Densities of states near the Fermi level of crystals of three elements

The table lists the densities of states near the Fermi level of 11 crystals of three elements, calculated with PBEsol in GPAW 26.7.0. Structural relaxation was done beforehand with PBE+D3(BJ), a different method from that of the calculations themselves. The column for mean atomic mass is derived from the formula rather than from the calculations.

| crystal | DOS within 0.2 eV of the Fermi level (states/eV per atom) | mean atomic mass (u) |
|---|---|---|
| NbMoSe4 (P-6m2) | 0.46 | 84 |
| PtMoS4 (P-6m2) | 0.54 | 70 |
| Ti2SiTe6 (C2/m) | 0.46 | 99 |
| TaMoSe4 (P-6m2) | 0.44 | 99 |
| Re2SeS3 (P3m1) | 0.77 | 91 |
| Pt3Se5S (P3m1) | 0.24 | 112 |
| Sn2TeS3 (P3m1) | 0.40 | 77 |
| HfVSe4 (C2/m) | 0.52 | 91 |
| SnSeS (P-6m2) | 0.42 | 77 |
| Ta4SeS (P4mm) | 0.52 | 139 |
| TaWSe4 (P-6m2) | 0.44 | 113 |

Among these crystals, the density of states near the Fermi level is highest for Re2SeS3 and lowest for Pt3Se5S, at 0.77 states/eV per atom and 0.24 states/eV per atom respectively. Knowing the mean atomic mass of a crystal in this table says little about its density of states near the Fermi level.